Densities of crystals of four elements

The table lists the densities of 11 crystals of four elements, calculated with PBE in VASP 6.6.1. No calculation enters the mean atomic mass, which follows from the formula.

| crystal | structure | density (g/cm³) | mean atomic mass (u) |
|---|---|---|---|
| HfW3Mo2N6 | C2/m | 13.321 | 84 |
| AlGaPN | Pmm2 | 3.792 | 35 |
| Ga7As3PN3 | R3m | 5.186 | 56 |
| HfSiGeN4 | Pm | 5.956 | 48 |
| AlIn2BSb4 | Pm | 5.221 | 94 |
| Ti4AlInP2 | P-6m2 | 4.660 | 49 |
| TaNb3Mo2C3 | P3m1 | 9.334 | 76 |
| Mg2VInO6 | Cc | 4.176 | 31 |
| BaGaCuF6 | P312 | 4.267 | 43 |
| ZnPb2Se2S | Cm | 6.460 | 112 |
| GaSb2AsP2 | Imm2 | 4.580 | 75 |

- The density is highest for HfW3Mo2N6 (13.321 g/cm³) and lowest for AlGaPN (3.792 g/cm³).
- Crystals with a higher density mostly have a higher mean atomic mass.
- HfSiGeN4 runs against this: its density is higher than that of GaSb2AsP2 (5.956 g/cm³ against 4.580 g/cm³), but its mean atomic mass is lower (48 u against 75 u).
- GaSb2AsP2 is less dense than HfSiGeN4 although its atoms are heavier, because they take up more room: 27.202 Å³ per atom against 13.352 Å³. Density is mean atomic mass divided by volume per atom, so this accounts for the difference.
- The 4 crystals that contain gallium have a mean density of 4.456 g/cm³, the others one of 7.018 g/cm³.